Calculated maximum atomic spin moment, volume per atom and formation energy of crystals of three elements

We calculated the maximum atomic spin moment, volume per atom and formation energy of 17 crystals of three elements with PBE+U. The calculations were run in VASP. The results are in the table. We did not calculate the mean atomic mass. It comes directly from the formula of each crystal.

| crystal | max. spin moment of an atom (μB) | mean atomic mass (u) | volume per atom (Å³) | formation energy (eV/atom) |
|---|---|---|---|---|
| MnBO3 (C2/c) | 4.0 | 22.7 | 9.53 | -2.413 |
| Na2MnO3 (C2/m) | 3.2 | 24.8 | 10.89 | -1.920 |
| NaMn5F12 (Cmmm) | 4.7 | 29.2 | 13.55 | -2.939 |
| LiMn8O13 (R-3) | 4.0 | 29.7 | 11.40 | -1.908 |
| AlCo2O4 (Imma) | 2.7 | 29.8 | 9.69 | -2.137 |
| KCoO2 (I-42d) | 2.8 | 32.5 | 15.36 | -1.542 |
| Rb2Mn6O13 (C2/m) | 3.4 | 33.7 | 12.77 | -1.772 |
| Mn8AgO13 (R-3) | 4.0 | 34.3 | 11.47 | -1.789 |
| Ni2SeO4 (P4_122) | 1.8 | 37.2 | 11.59 | -1.055 |
| V4In2O9 (C2/m) | 1.1 | 38.5 | 13.84 | -2.159 |
| Mn2TeO4 (P2_1/c) | 4.6 | 43.1 | 15.37 | -1.760 |
| CsNi2O3 (C2/m) | 1.8 | 49.7 | 17.67 | -1.080 |
| MnIn3F6 (P4/mnc) | 4.6 | 51.3 | 17.36 | -2.315 |
| V4Pb3O13 (R3m) | 0.0 | 51.7 | 13.44 | -2.083 |
| Ni2HgO4 (spinel) | 1.5 | 54.6 | 11.85 | -0.848 |
| Mn2Tl2O7 (Fd-3m) | 3.2 | 57.3 | 11.63 | -1.488 |
| Gd3IrRu (P6_3/m) | 7.0 | 153.0 | 24.55 | -0.425 |

In the table, the maximum atomic spin moment ranges from 0.0 μB for V4Pb3O13 to 7.0 μB for Gd3IrRu. So Gd3IrRu has the largest maximum atomic spin moment and V4Pb3O13 the smallest maximum atomic spin moment. Looking at the mean atomic mass and the maximum atomic spin moment together, we find no clear relation between them. Compare MnIn3F6 and V4Pb3O13. Their mean atomic mass is nearly equal, at 51.3 u and 51.7 u. Their maximum atomic spin moment differs clearly, at 4.6 μB and 0.0 μB. The mean maximum atomic spin moment is 2.7 μB for the 14 crystals that contain oxygen. It is 5.4 μB for the other crystals.